**Effective electron mass, mean nearest-neighbour distance and effective hole mass of single layers**

For 6 single layers, the effective electron mass, mean nearest-neighbour distance and effective hole mass were calculated with PBEsol in CP2K. The results are listed in the table below.

```
crystal    electron mass (mₑ)  mean nearest-neighbour distance (Å)  hole mass (mₑ)
InS                     0.357                                 2.53            0.53
Sn2AsPCl2               0.113                                 2.44            0.21
Sn2PNCl2                0.175                                 2.27            0.27
InSe                    0.305                                 2.66            0.63
PtSe2                   0.282                                 2.52            3.52
WTeSe                   0.314                                 2.61            0.43
```

In most of the table, where the mean nearest-neighbour distance is larger, the effective electron mass is larger as well. Compare InSe (mean nearest-neighbour distance 2.66 Å, effective electron mass 0.305 mₑ) with InS (mean nearest-neighbour distance 2.53 Å, effective electron mass 0.357 mₑ). The mean nearest-neighbour distance is larger for InSe, but the effective electron mass is smaller, contrary to the tendency. The mean nearest-neighbour distance ranges from 2.27 Å for Sn2PNCl2 to 2.66 Å for InSe.